Calculated density, formation energy and mean nearest-neighbour distance of crystals of space group P4/mbm

Calculations with PET-OMat-S in UPET provided the density, formation energy and mean nearest-neighbour distance for the 11 crystals of space group P4/mbm in the following table.

```
crystal,density (g/cm³),formation energy (eV/atom),mean nearest-neighbour distance (Å)
CsPbI3,4.7,-1.15,3.3833
CsSnI3,4.3,-1.08,3.3388
CsGeI3,4.5,-0.95,3.2167
La2InCu2,7.1,-0.34,2.8925
La2InNi2,7.5,-0.45,2.8276
Lu2AgGe2,9.7,-0.66,2.7179
Ga5Mo2,7.9,-0.09,2.6870
Sc2InNi2,6.2,-0.54,2.6373
Nb3Ga2,8.1,-0.36,2.5943
Hf3C2,13.6,-0.35,2.3666
LaB2C2,5.3,-0.49,1.7974
```

In general, a higher density goes with a higher formation energy in this table, though not in every case. One case against the tendency: Lu2AgGe2, with a higher density than La2InCu2 (9.7 g/cm³ against 7.1 g/cm³), has a formation energy of -0.66 eV/atom, which is lower than the -0.34 eV/atom of La2InCu2. A further exception is found for Hf3C2 and Ga5Mo2: Hf3C2 has the higher density (13.6 g/cm³ against 7.9 g/cm³), yet its formation energy is lower, at -0.35 eV/atom compared with -0.09 eV/atom for Ga5Mo2.